## Calculated distance to the site's neighbours and change in volume per atom of point defects in crystals that contain tungsten

Below are the calculated distance to the site's neighbours and change in volume per atom of 9 point defects in crystals that contain tungsten. All values come from r2SCAN+D3(BJ) calculations in VASP 6.6.1.

\begin{tabular}{lrrrr}
\hline
crystal & crystal structure & defect & mean distance to neighbours (Å) & change in volume (\%) \\
\hline
TaWSeS3 & P3m1 & 16.7\% Sb & 2.9834 & 2.9 \\
WMoTe2Se2 & P3m1 & I-doped, cell of 36 atoms & 2.7621 & 0.0 \\
WMoTeSe3 & P3m1 & 25\% In & 2.7006 & 2.6 \\
NbWSe3S & P3m1 & Ta-doped, cell of 24 atoms & 2.5711 & 1.2 \\
WMo3Se8 & P-6m2 & Nb-doped, cell of 36 atoms & 2.5641 & 0.4 \\
W4Se5S3 & P3m1 & 11.1\% As & 2.5204 & 0.3 \\
W2SeS3 & P3m1 & 25\% Ta & 2.5013 & 2.0 \\
W2Mo2TeS7 & P3m1 & P-doped, cell of 36 atoms & 2.4099 & -0.6 \\
W3MoS8 & Pmm2 & 12.5\% P & 2.4083 & -0.8 \\
\hline
\end{tabular}

As a tendency, the distance to the site's neighbours is larger for the crystals with a larger change in volume per atom. The tendency fails for W2SeS3 with 25% Ta and I-doped WMoTe2Se2. Although W2SeS3 with 25% Ta has the larger change in volume per atom, 2.0 % against 0.0 %, its distance to the site's neighbours of 2.5013 Å is smaller than the 2.7621 Å of I-doped WMoTe2Se2. Averaged over the 5 crystals that contain molybdenum, the change in volume per atom is 0.3 %, compared with 1.6 % for the rest.